## Calculated density and volume per atom of crystals of space group I4/mmm

Listed: density and volume per atom of 10 crystals of space group I4/mmm, computed with r2SCAN in the unnamed plane-wave code. The mean atomic mass column is fixed by composition and is not a result of the calculations.

| crystal | density (g/cm³) | volume per atom (Å³) | mean atomic mass (u) |
|---|---|---|---|
| Au2Pd | 16.7 | 16.6 | 167 |
| In | 7.3 | 26.3 | 115 |
| Hf4CN3 | 13.5 | 11.8 | 96 |
| HfCo2Ge2 | 10.4 | 14.2 | 88 |
| CdPb2H6 | 7.7 | 12.7 | 59 |
| LaAl4 | 3.9 | 21.2 | 49 |
| Al12NiAgRh2 | 4.8 | 14.9 | 44 |
| AlGa3P2N2 | 5.2 | 13.1 | 41 |
| Ti3VC4 | 5.1 | 9.8 | 30 |
| Al | 2.8 | 16.0 | 27 |

A tendency is seen: as the mean atomic mass rises, the density mostly rises with it. Compare In (mean atomic mass 115 u, density 7.3 g/cm³) with HfCo2Ge2 (mean atomic mass 88 u, density 10.4 g/cm³). In has the higher mean atomic mass, yet the lower density. The lower density of In despite its heavier atoms is due to the volume per atom, 26.3 Å³ against 14.2 Å³ for HfCo2Ge2. Since density is mean atomic mass over volume per atom, the extra volume accounts for the difference. Another exception is given by LaAl4 and AlGa3P2N2. The mean atomic mass of LaAl4 is higher, at 49 u against 41 u, but its density of 3.9 g/cm³ is lower than that of AlGa3P2N2, which is 5.2 g/cm³. Volume per atom: 21.2 Å³ for LaAl4, 13.1 Å³ for AlGa3P2N2. This accounts for the lower density of LaAl4, even though its atoms are heavier, because density is mean atomic mass divided by volume per atom. Averaged over the 4 crystals that contain aluminium, the density is 4.2 g/cm³. Over the remaining crystals it is 10.1 g/cm³.